## Results for point defects in crystals that contain tin: distance to the site's neighbours, change in volume per atom and maximum gap near the Fermi level

I've put the distance to the site's neighbours, change in volume per atom and maximum gap near the Fermi level of 14 point defects in crystals that contain tin into the table below. The figures come from r2SCAN calculations run in VASP 6.6.1.

```
crystal     crystal structure                      defect  mean distance to neighbours (Å)  change in volume (%)  max. gap near the Fermi level (eV)
Si5Sn                    P3m1                       5% Ga                           2.4158                 0.274                                 0.2
Rb2SnBr6                Fm-3m   K-doped, cell of 36 atoms                           3.7819                -0.406                                 2.3
SnPb4S5                  Immm                      25% Li                           2.8333                -8.023                                 0.4
Cu2ZnSnSe4                I-4  Cr-doped, cell of 32 atoms                           2.5311                 1.506                                 0.3
MgGa2SnAs4              I-42m  Hg-doped, cell of 40 atoms                           2.6384                 0.988                                 0.7
SiGe2Sn                 P-4m2                    12.5% Ga                           2.4482                -1.455                                 0.3
YNbNi2Sn2                 R3m  Ca-doped, cell of 24 atoms                           3.0121                 0.576                                 0.4
Si7Sn                   I-42m  As-doped, cell of 32 atoms                           2.4633                -1.634                                 0.3
Si3Sn                    P2/m                     4.17% P                           2.4750                -0.506                                 0.3
Sn3N4                  P6_3/m  Ga-doped, cell of 28 atoms                           1.9394                -1.453                                 0.9
SiGe4SnN8                C2/m                     6.25% C                           2.0423                 0.961                                 0.8
Si7SnC8                    Cm  In-doped, cell of 32 atoms                           2.1455                 3.016                                 2.1
SnC7                    P-43m  Al-doped, cell of 32 atoms                           1.8210                -3.308                                 1.7
SiSn5C6                  P31m   B-doped, cell of 36 atoms                           2.1809                 0.815                                 1.5
```

As far as this table goes, knowing the change in volume per atom of a crystal tells you little about its maximum gap near the Fermi level. The change in volume per atom is largest for In-doped Si7SnC8, at 3.016 %, and smallest for SnPb4S5 with 25% Li, at -8.023 %.